The table below lists density of states near the Fermi level and substitution energy for 9 point defects in crystals that contain tellurium, all calculated with rev-vdW-DF2 in VASP.

```
crystal     crystal structure                      defect  DOS within 0.4 eV of the Fermi level (states/eV per atom)  substitution energy (eV)
HfTeSe                  P-6m2   W-doped, cell of 24 atoms                                                        0.6                     3.260
TaWTeSe3                 P3m1  Sb-doped, cell of 24 atoms                                                        0.6                     3.077
NbMoTe4                 P-6m2  Al-doped, cell of 24 atoms                                                        0.7                     2.051
NbWTe2Se2               P-6m2  Sb-doped, cell of 24 atoms                                                        0.5                     2.049
HfPtTe2S2                  Pm   P-doped, cell of 24 atoms                                                        0.3                     1.101
NbWTe3S                  P3m1  Sb-doped, cell of 24 atoms                                                        0.5                     0.636
AuGe2SbTe5               P3m1  Cd-doped, cell of 36 atoms                                                        0.5                    -0.429
CrTe2                   P-3m1  Br-doped, cell of 27 atoms                                                        0.5                    -0.858
TiMoTe2S2               P-6m2  Sc-doped, cell of 24 atoms                                                        0.8                    -1.272
```

The density of states near the Fermi level gives little guide to the substitution energy here. The 3 crystals that contain selenium have a mean substitution energy of 2.795 eV. The others average 0.205 eV.

Each defect is neutral, and its energy assumes that atoms are exchanged with the pure elements.